# Computed density, elastic constant C11 and volume per atom of crystals of space group R3

For 15 crystals of space group R3, I calculated the density, elastic constant C11 and volume per atom with PET-OMat-S+D3(BJ), using UPET. The values are collected below.

```
crystal	density (g/cm³)	C11 (GPa)	volume per atom (Å³)
SnPbI6	5.512	21.8	40.947
SnPbBr6	4.907	23.0	34.069
SnPbCl6	3.801	24.0	29.410
LuScCl6	3.329	38.1	26.975
ScGaCl6	2.768	46.8	24.547
ScAlCl6	2.463	53.6	23.989
Sn3Se5S	5.720	110.6	25.258
AlIn3S6	4.514	134.2	20.739
AlGaIn2S6	4.380	139.3	19.666
AlGa2InS6	4.192	145.9	18.760
Y4AlGaN6	4.888	176.5	15.185
Ge3Sn3N8	6.146	201.2	13.239
BaHfFe2O6	6.898	255.8	12.603
VAl3O6	4.169	412.4	9.076
Si3C3N8	3.100	511.6	8.890
```

The volume per atom and the elastic constant C11 broadly move in opposite directions. Crystals with a larger volume per atom mostly have a lower elastic constant C11. Compare Sn3Se5S with ScGaCl6. The volume per atom is 25.258 Å³ for Sn3Se5S and 24.547 Å³ for ScGaCl6, so it is larger for Sn3Se5S, yet the elastic constant C11 of Sn3Se5S, 110.6 GPa, is higher than the 46.8 GPa of ScGaCl6.

Of the crystals listed, Si3C3N8 has the highest elastic constant C11, at 511.6 GPa, while SnPbI6 has the lowest, at 21.8 GPa. For the 3 crystals that contain nitrogen, the elastic constant C11 averages 296.4 GPa. The remaining crystals average 117.1 GPa. For SnPbCl6 24.0 GPa, SnPbBr6 23.0 GPa, SnPbI6 21.8 GPa, with one element exchanged down the periodic table, the elastic constant C11 decreases monotonically.